Minimum direct gap and volume per atom of crystals that contain gold

Calculated data: minimum direct gap and volume per atom of 8 crystals that contain gold. Method: PBEsol. Program: Quantum ESPRESSO 7.5.

```
crystal,minimum direct gap (eV),volume per atom (Å³)
ZrInAu (half-Heusler),0.52,22.1
ZrGaAu (half-Heusler),0.62,20.1
Sr2AuSb (Heusler),0.67,29.2
Ba2AuSb (Heusler),0.85,33.4
ScAuGe (half-Heusler),0.88,19.8
K2CuAuO4 (Amm2),1.06,18.2
AuBiO3 (Ama2),1.12,14.7
LaAuO2 (Pnnm),2.15,16.6
```

The volume per atom mostly runs against the minimum direct gap. A larger minimum direct gap tends to mean a smaller volume per atom. An example that breaks the trend is Ba2AuSb, whose minimum direct gap of 0.85 eV is larger than the 0.52 eV of ZrInAu, but whose volume per atom of 33.4 Å³ is larger than the 22.1 Å³ of ZrInAu. The minimum direct gap of LaAuO2 is 2.15 eV, the largest here. The minimum direct gap of ZrInAu is 0.52 eV, the smallest here.